The table below covers 8 crystals of four elements. The band gap, effective electron mass and effective hole mass in it were calculated with r2SCAN, using VASP. The structures weren't relaxed again. They had been relaxed with PBE before.

```
crystal      structure  band gap (eV)  electron mass (mₑ)  hole mass (mₑ)
Al2Ga2InAs5         Cm          1.013                0.07           0.154
AlBiTeO2          I4mm          0.337                0.29           0.261
NbPb2SbO6         Amm2          1.734                0.82           0.439
Al3Ga4InN8          Cm          2.159                0.21           0.715
TiSnPb2O6         I4mm          2.566                0.73           0.735
La2HfPbO6          R-3          2.871                1.93           0.969
LaScAl2O6          R32          4.209                2.19           1.026
KZr2BiO6          Amm2          3.863                1.08           1.830
```

- For band gap, the two ends are LaScAl2O6 at 4.209 eV and AlBiTeO2 at 0.337 eV.
- Now compare effective hole mass with band gap: crystals with a larger effective hole mass mostly have a larger band gap too.
- Against the trend, AlBiTeO2 has a larger effective hole mass than Al2Ga2InAs5, 0.261 mₑ against 0.154 mₑ, and a band gap that is smaller, 0.337 eV against 1.013 eV.